The values of density and volume per atom below were calculated, not measured. They cover 9 crystals of space group P4/nmm and were obtained with PBE in VASP. The formula of each crystal fixes its mean atomic mass. The calculations play no part in it.

\begin{tabular}{lrrr}
\hline
crystal & density (g/cm³) & volume per atom (Å³) & mean atomic mass (u) \\
\hline
Hf2Pb & 13.03 & 24.0 & 188.06 \\
LaAgSb2 & 7.61 & 26.8 & 122.58 \\
LiAgN & 6.00 & 11.9 & 42.94 \\
Sr2P & 3.66 & 31.2 & 68.74 \\
BeHF & 2.19 & 7.3 & 9.67 \\
SrZrO2 & 4.49 & 19.5 & 52.71 \\
ScSi5 & 2.87 & 17.9 & 30.90 \\
CsSb2 & 4.61 & 45.2 & 125.48 \\
Ge2Cl & 4.51 & 22.2 & 60.24 \\
\hline
\end{tabular}

- Of all entries, Hf2Pb has the highest density (13.03 g/cm³). BeHF has the lowest (2.19 g/cm³).
- As a tendency, a higher density goes with a higher mean atomic mass.
- The tendency does not hold for LiAgN and Sr2P. LiAgN has a higher density (6.00 g/cm³ vs. 3.66 g/cm³). Its mean atomic mass is nonetheless lower (42.94 u vs. 68.74 u).
- Despite its heavier atoms, Sr2P has the lower density. Its volume per atom is 31.2 Å³, while that of LiAgN is 11.9 Å³. The extra volume outweighs the extra mass.